On the density of states near the Fermi level and work function of films with (111) faces

Calculations with r2SCAN+rVV10 in VASP 6.6.1 yield the density of states near the Fermi level and work function of 7 films with (111) faces, which the table collects. Relaxation of the crystal structures had been done with r2SCAN before the present calculations.

| crystal | crystal structure | film | DOS within 0.2 eV of the Fermi level (states/eV per atom) | work function (eV) |
|---|---|---|---|---|
| Cr(111) | bcc | 6.5 Å | 1.27 | 4.363 |
| CdPt3(111) | Cu3Au type | 11.5 Å | 0.95 | 5.070 |
| TiNi3(111) | Cu3Au type | 8.2 Å | 0.93 | 5.046 |
| TiAl3(111) | Cu3Au type | 6.8 Å | 0.52 | 4.641 |
| Ga2Au(111) | antifluorite | 7.0 Å | 0.39 | 4.310 |
| YGa3(111) | Cu3Au type | 14.6 Å | 0.33 | 4.114 |
| AcH2(111) | fluorite | 10.1 Å | 0.20 | 2.389 |

Of the crystals in the table, CdPt3(111) has the largest work function, 5.070 eV, and AcH2(111) the smallest work function, 2.389 eV. On the whole, a larger work function goes with a higher density of states near the Fermi level. Compare TiNi3(111) and Cr(111): the first has the larger work function, 5.046 eV against 4.363 eV, but its density of states near the Fermi level is lower, 0.93 states/eV per atom against 1.27 states/eV per atom. A nearly equal work function, 4.363 eV for Cr(111) and 4.310 eV for Ga2Au(111), does not mean a similar density of states near the Fermi level. The values are 1.27 states/eV per atom and 0.39 states/eV per atom.